For 14 crystals that contain germanium we list here the mean nearest-neighbour distance, Young's modulus and bulk modulus, which were obtained from calculations with MACE-MPA-0, carried out in MACE 0.3.16.

| crystal | mean nearest-neighbour distance (Å) | Young's modulus (GPa) | bulk modulus (GPa) |
|---|---|---|---|
| SiGe2SnO8 (C2) | 1.73 | 45.80 | 16 |
| Ge3Sn4Pb (Pm) | 2.64 | 32.99 | 36 |
| CuGeSbSe (R3m) | 2.47 | 51.83 | 49 |
| Si6Ge5Sn (P3m1) | 2.41 | 100.10 | 75 |
| SiGe3 (P-4m2) | 2.43 | 109.65 | 76 |
| Zr2Pt2Si3Ge (Pm) | 2.55 | 99.20 | 105 |
| Fe2GeSeS2 (Pc) | 2.24 | 208.46 | 110 |
| Si5GeSnC3 (Cm) | 2.02 | 117.40 | 115 |
| Si2GeC (Pmn2_1) | 2.03 | 128.32 | 124 |
| CoPtGe2 (Pmn2_1) | 2.42 | 158.56 | 145 |
| PdPtSiGe (Cm) | 2.47 | 139.31 | 146 |
| NiPdIr2Ge4 (Pm) | 2.46 | 150.18 | 147 |
| Hf2GeSnO8 (Immm) | 1.99 | 240.11 | 185 |
| MoSiGe (Cmcm) | 2.62 | 352.31 | 189 |

The Young's moduli range from 32.99 GPa for Ge3Sn4Pb up to 352.31 GPa for MoSiGe. The bulk modulus broadly follows the Young's modulus, so that crystals whose Young's modulus is higher tend to have a bulk modulus that is higher too. A departure from this tendency is seen for Fe2GeSeS2 and PdPtSiGe. Of the two, Fe2GeSeS2 has the higher Young's modulus, 208.46 GPa compared with 139.31 GPa, whereas its bulk modulus, 110 GPa, is lower than the 146 GPa of PdPtSiGe.